## Computed mean nearest-neighbour distance and effective electron mass across crystals of space group C2

Calculated mean nearest-neighbour distance and effective electron mass for 9 crystals of space group C2 (r2SCAN, VASP). Mean atomic masses were taken from the formulae and are not outputs of the runs.

\begin{tabular}{lrrr}
\hline
crystal & mean nearest-neighbour distance (Å) & mean atomic mass (u) & electron mass (mₑ) \\
\hline
Ga2In3As5 & 2.514 & 85.85 & 0.02 \\
Ga2In3P5 & 2.422 & 63.88 & 0.10 \\
Al3InCu2Au2Te8 & 2.631 & 108.60 & 0.09 \\
Al2In3Sb5 & 2.724 & 100.72 & 0.05 \\
YSc4Al4GaN10 & 2.097 & 29.32 & 0.47 \\
MgCu2GeSe2S2 & 2.322 & 55.76 & 0.16 \\
CdGe2SnO7 & 1.817 & 44.40 & 0.27 \\
WSnO5 & 1.902 & 54.65 & 1.30 \\
AlGa3Cd2S8 & 2.312 & 51.25 & 0.25 \\
\hline
\end{tabular}

The largest effective electron mass in the table is that of WSnO5 (1.30 mₑ), the smallest that of Ga2In3As5 (0.02 mₑ). On the whole, crystals with a larger mean nearest-neighbour distance have a smaller effective electron mass, though not without exception. Compare Al3InCu2Au2Te8 with Ga2In3As5: Al3InCu2Au2Te8 has the larger mean nearest-neighbour distance (2.631 Å against 2.514 Å) but the larger effective electron mass (0.09 mₑ against 0.02 mₑ). For the 4 entries that contain indium, the mean effective electron mass comes to 0.07 mₑ, against 0.49 mₑ for the others.